### Calculated formation energy, bulk modulus and Young's modulus of crystals that contain silicon

We calculated the formation energy, bulk modulus and Young's modulus of 10 crystals that contain silicon. The method was MACE-MPA-0, and the program was MACE 0.3.16. The results are in the table.

```
crystal              formation energy (eV/atom)  bulk modulus (GPa)  Young's modulus (GPa)
Si2Ge5Sn2Pb (C2)                         0.1087                48.5                     56
Ga4SiGeSe2 (I-4)                        -0.2314                49.6                     53
Si11Ge3C2 (Cm)                           0.2024                72.8                     99
Si9C (I-4m2)                             0.1537                88.4                    115
TiSi (rock salt)                        -0.4425               113.5                    105
Ti2CoWSi4 (Pm)                          -0.4361               166.3                    168
Ni6PtRuSi8 (Pm)                         -0.5362               167.1                    190
Nb2NiPtSi2 (P2_1/m)                     -0.7814               239.1                    266
Cr2MoSi (Ama2)                          -0.2507               240.9                    306
NbWMoSi6 (Fmm2)                         -0.4611               256.7                    423
```

The formation energy ranged from -0.7814 eV/atom for Nb2NiPtSi2 to 0.2024 eV/atom for Si11Ge3C2. A higher formation energy generally went with a lower bulk modulus. This was a tendency, not a strict rule. Compare Si11Ge3C2 with Si2Ge5Sn2Pb. The formation energy of Si11Ge3C2 was 0.2024 eV/atom, that of Si2Ge5Sn2Pb was 0.1087 eV/atom. The bulk modulus came to 72.8 GPa and 48.5 GPa. So the bulk modulus of Si11Ge3C2 was higher, against the tendency. Among the crystals that contain germanium, 3 in all, the formation energy averaged 0.0266 eV/atom. The remaining crystals averaged -0.3935 eV/atom.